Calculated work function and density of states near the Fermi level of films that contain germanium

For this exercise we take 9 films that contain germanium and tabulate their work function and density of states near the Fermi level, values that were calculated with r2SCAN using VASP. We start from structures that had already been relaxed with PBE.

| crystal | crystal structure | film | work function (eV) | DOS within 0.2 eV of the Fermi level (states/eV per atom) |
|---|---|---|---|---|
| NiGe(100) | Pnma | 10.8 Å | 4.753 | 0.43 |
| TiSiGe(100) | Fdd2 | 4.9 Å | 4.734 | 0.46 |
| Ta2NbGe6(001) | C222 | 20.5 Å | 4.441 | 0.53 |
| ZrPtGe2(100) | Pmn2_1 | 6.2 Å | 4.435 | 0.43 |
| WSiGe(010) | Cmcm | 16.1 Å | 4.354 | 0.40 |
| LaIrGe3(100) | I4mm | 8.9 Å | 4.203 | 0.42 |
| GeSn(010) | Fmmm | 5.5 Å | 4.149 | 0.43 |
| TiMoGe2(010) | P-6m2 | 9.1 Å | 4.024 | 0.80 |
| Na2Mn3Al5Ge5(100) | – | 10 Å, Na at the surface | 2.068 | 0.41 |

Of all the crystals in the table, NiGe(100) has the largest work function, 4.753 eV, and Na2Mn3Al5Ge5(100) the smallest, 2.068 eV. In this set of crystals, knowing the work function tells us little about the density of states near the Fermi level.